# Minimum optical phonon frequency, transverse speed of sound and elastic constant C33 computed for a set of crystals that contain selenium

Each of the 13 crystals that contain selenium in the table was calculated with SevenNet-l3i5+D3(BJ) in SevenNet, and the table gives the resulting minimum optical phonon frequency, transverse speed of sound and elastic constant C33.

| crystal | min. optical phonon at Γ (cm⁻¹) | transverse speed of sound (km/s) | C33 (GPa) |
|---|---|---|---|
| CdAg2GeSe4 (I-42m) | 18.0 | 1.262 | 63.43 |
| ZnHgTeSe (R3m) | 25.4 | 1.416 | 81.38 |
| MgHgTeSe (R3m) | 26.8 | 1.421 | 63.16 |
| ZnHgSeS (R3m) | 33.0 | 1.462 | 104.61 |
| ZnHgSe2 (P6_3mc) | 21.2 | 1.464 | 99.20 |
| BeCd3Te2Se2 (P3m1) | 23.6 | 1.527 | 88.40 |
| Li2CdGeSe4 (I-42m) | 43.0 | 1.635 | 44.45 |
| Na3AsSe3 (R3c) | 53.0 | 1.639 | 25.05 |
| Ba2Hf7Se16 (R-3) | 41.8 | 1.848 | 86.62 |
| InCu2BSe4 (I-4) | 49.7 | 1.913 | 89.58 |
| Zn5TeSe2S2 (I-4m2) | 39.8 | 2.107 | 88.65 |
| AlCu2BSe4 (I-4) | 50.6 | 2.190 | 96.17 |
| Mg7Se2S5 (I-4m2) | 44.3 | 2.596 | 70.32 |

Crystals with a higher minimum optical phonon frequency tend to have a higher transverse speed of sound as well, though not in every case. The comparison of Na3AsSe3 with Zn5TeSe2S2 runs against the tendency: the minimum optical phonon frequency of Na3AsSe3 is higher (53.0 cm⁻¹ against 39.8 cm⁻¹), whereas its transverse speed of sound is lower (1.639 km/s against 2.107 km/s). The comparison of ZnHgTeSe with ZnHgSe2 also runs against the tendency. The minimum optical phonon frequency of ZnHgTeSe is higher (25.4 cm⁻¹ versus 21.2 cm⁻¹), but its transverse speed of sound is lower (1.416 km/s versus 1.464 km/s). The 3 crystals that contain sulfur have a mean transverse speed of sound of 2.055 km/s, compared with 1.631 km/s for the others.